Density and formation energy of crystals of three elements

The data set covers 10 crystals of three elements. For each of them it gives the density and formation energy, calculated with PET-OMat-S using UPET.

<table>
<tr><th>crystal</th><th>density (g/cm³)</th><th>formation energy (eV/atom)</th></tr>
<tr><td>Hf4CN3 (C2/m)</td><td>13.40</td><td>-1.65</td></tr>
<tr><td>MgZn2Pd (Heusler)</td><td>7.04</td><td>-0.37</td></tr>
<tr><td>Ti4AlN3 (P6_3/mmc)</td><td>4.73</td><td>-1.50</td></tr>
<tr><td>ZnPbTe2 (P6_3mc)</td><td>5.79</td><td>-0.32</td></tr>
<tr><td>CdHg4Se5 (I-4m2)</td><td>7.10</td><td>-0.28</td></tr>
<tr><td>AgAuPt (C2/c)</td><td>16.30</td><td>0.00</td></tr>
<tr><td>TiNb2N3 (C2/m)</td><td>7.22</td><td>-1.22</td></tr>
<tr><td>NiAuSn2 (P-6m2)</td><td>10.09</td><td>-0.21</td></tr>
<tr><td>SrPtGe3 (I4mm)</td><td>7.86</td><td>-0.63</td></tr>
<tr><td>HfTa5N6 (P-6m2)</td><td>14.85</td><td>-1.21</td></tr>
</table>

The highest density in the table belongs to AgAuPt, at 16.30 g/cm³, and the lowest to Ti4AlN3, at 4.73 g/cm³. Knowing the density of a crystal here says little about its formation energy. A close match in density does not mean a close match in formation energy. CdHg4Se5 has 7.10 g/cm³ and TiNb2N3 7.22 g/cm³, yet the formation energy is -0.28 eV/atom for the one and -1.22 eV/atom for the other.